**The density of states near the Fermi level, maximum atomic spin moment, density and lattice parameter a of crystals with the Heusler structure**

Calculations with r2SCAN in VASP 6.6.1 give the density of states near the Fermi level, maximum atomic spin moment, density and lattice parameter a for each of the 11 crystals with the Heusler structure in the table.

| crystal | DOS within 0.2 eV of the Fermi level (states/eV per atom) | max. spin moment of an atom (μB) | density (g/cm³) | a (Å) |
|---|---|---|---|---|
| AlFeCo2 | 0.267 | 2.898 | 7.4 | 5.6558 |
| MnNi2Si | 0.516 | 3.681 | 7.3 | 5.6650 |
| MnGaNi2 | 0.695 | 3.748 | 8.4 | 5.7682 |
| TiCo2Ge | 0.205 | 1.176 | 8.1 | 5.8057 |
| MnAlFe2 | 0.936 | 2.741 | 6.5 | 5.8333 |
| FeCoPd2 | 1.675 | 3.347 | 10.0 | 6.0091 |
| FeCo2Pb | 0.167 | 3.161 | 11.3 | 6.0792 |
| MnGaPd2 | 0.428 | 4.102 | 9.6 | 6.1654 |
| MnAg2Sn | 0.251 | 4.180 | 8.7 | 6.6620 |
| MnAu2Sn | 0.261 | 4.221 | 12.6 | 6.6853 |
| LiNdHg2 | 1.853 | 3.190 | 9.3 | 7.3260 |

- No crystal in the table has a density above that of MnAu2Sn, which is 12.6 g/cm³, and none has one below that of MnAlFe2, which is 6.5 g/cm³.
- There is a general trend in the table. When the density is higher, the lattice parameter a is in most cases larger as well.
- An exception can be seen in FeCoPd2 and MnAg2Sn. With a density of 10.0 g/cm³ against 8.7 g/cm³, FeCoPd2 has the higher density, and still its lattice parameter a is smaller: 6.0091 Å against 6.6620 Å for MnAg2Sn.